Outward shift of the neighbours and defect formation energy of point defects in crystals that contain silicon

Listed here are 10 point defects in crystals that contain silicon together with their outward shift of the neighbours and defect formation energy, each obtained from a PET-OMAD-S calculation in UPET 0.3.1.

```
crystal    crystal structure                                                             defect  mean outward shift of neighbours (Å)  defect formation energy (eV)
Si3Ge4Sn3                 Cm  Sn-on-Ge antisite (next to 2 Ge, 1 Si and 1 Sn), cell of 30 atoms                                   0.1                         0.124
Si2GeC                P6_3mc                         Si vacancy (4-fold site), cell of 31 atoms                                   0.1                         0.015
NbSi2                 I4/mmm                                Si-on-Nb antisite, cell of 27 atoms                                   0.1                         1.709
PdPtSi          half-Heusler                                Si-on-Pt antisite, cell of 24 atoms                                   0.0                         2.022
ZrTi3Si8                Amm2         Si vacancy (next to 2 Si, 4 Ti and 2 Zr), cell of 35 atoms                                   0.0                         1.242
NbReSi                 P-62m                                       Re vacancy, cell of 26 atoms                                  -0.2                         0.965
Si5GeC6                 P3m1                                 C-on-Ge antisite, cell of 48 atoms                                  -0.3                         2.052
Si5C                    P3m1                         Si vacancy (site 1 of 5), cell of 23 atoms                                  -0.3                         2.103
Si2Te                      –                 Si vacancy (next to 4 Si), sheet, cell of 23 atoms                                  -0.4                         2.107
Si4GeSn                  P-1                                       Sn vacancy, cell of 35 atoms                                  -0.5                         3.027
```

The defect formation energy ranges from 0.015 eV for the Si vacancy in Si2GeC to 3.027 eV for the Sn vacancy in Si4GeSn. Taken as a whole, the table shows a tendency for the defect formation energy to be lower in crystals whose outward shift of the neighbours is larger. The Si-on-Nb antisite in NbSi2 goes against this trend. Its outward shift of the neighbours is larger than that of the Re vacancy in NbReSi, 0.1 Å against -0.2 Å. Yet its defect formation energy is higher, 1.709 eV against 0.965 eV. The energies listed are for neutral defects, where atoms are exchanged with the pure elements.